With GLLB-SC in GPAW, the minimum direct gaps were calculated for 10 crystals of three elements. The table collects the results. The geometries come from an earlier relaxation with PBE. The mean atomic mass is not a result of the calculations. It follows directly from the chemical formula.

```
crystal,structure,mean atomic mass (u),minimum direct gap (eV)
In3AsP2,P3m1,80.2,0.55
Ga6As5P,Cm,68.7,0.89
GeSnTe2,R3m,111.6,0.92
Hg2As3I,C2/c,125.5,1.24
YInN2,P4/nmm,57.9,1.88
YAlN2,I4_1/amd,36.0,2.97
ZrSnO4,P-4m2,45.7,3.89
LiNbO3,R-3c,29.6,4.91
Sr2TeCl2,Ibam,74.7,5.73
CaHCl,P6_3/mmc,25.5,7.06
```

Across the table, a lower mean atomic mass is mostly found in crystals whose minimum direct gap is larger. Not every pair follows this. Sr2TeCl2 has a larger minimum direct gap than YAlN2, 5.73 eV against 2.97 eV, yet its mean atomic mass is higher: 74.7 u against 36.0 u. Likewise, Hg2As3I has a larger minimum direct gap than In3AsP2 (1.24 eV and 0.55 eV, respectively), while its mean atomic mass is higher than that of In3AsP2 (125.5 u against 80.2 u). Of all entries, CaHCl has the largest minimum direct gap (7.06 eV) and In3AsP2 the smallest (0.55 eV).